This table holds calculated Poisson's ratio, minimum optical phonon frequency, Debye temperature and longitudinal speed of sound for 11 crystals that contain iron. The method was PET-OMat-S, run in UPET 0.3.1.

```
crystal,structure,Poisson's ratio,min. optical phonon at Γ (cm⁻¹),elastic Debye temperature (K),longitudinal speed of sound (km/s)
Fe2Te3,P-31c,0.28,50.1,266.40,4.0
Fe2PdPt,Pmm2,0.27,63.2,323.07,4.2
TaFeO4,P2_1/c,0.35,65.9,443.34,6.2
Fe2Ir7,P-31m,0.02,80.1,399.96,4.3
FePdSiGe,P2_1,0.31,88.8,363.91,4.9
FePd3,Pmmm,0.32,90.4,308.65,4.4
FePd2Pt,Pmmm,0.20,102.4,330.35,4.0
MnFe2Ni3,Pmma,0.23,108.6,426.77,4.9
FeNi6Pd,P4/mmm,0.30,129.6,449.21,5.7
FeCo3Ni,Cm,0.30,133.7,441.06,5.6
Fe5GeB2,I4/mcm,0.27,140.5,537.49,6.2
```

In minimum optical phonon frequency, Fe5GeB2 leads the table with 140.5 cm⁻¹. Fe2Te3 comes last with 50.1 cm⁻¹. In most pairs of crystals, the one with the higher minimum optical phonon frequency also has the higher Debye temperature.

FePd2Pt is an exception. Its minimum optical phonon frequency is higher than that of TaFeO4, 102.4 cm⁻¹ against 65.9 cm⁻¹. Yet its Debye temperature is lower, 330.35 K against 443.34 K. FePd3 and Fe2Ir7 form another exception. FePd3 has the higher minimum optical phonon frequency, 90.4 cm⁻¹ against 80.1 cm⁻¹. Its Debye temperature is nonetheless lower, 308.65 K against 399.96 K. Averaged over the 3 crystals that contain nickel, the minimum optical phonon frequency is 124.0 cm⁻¹. Averaged over the others, it is 85.2 cm⁻¹.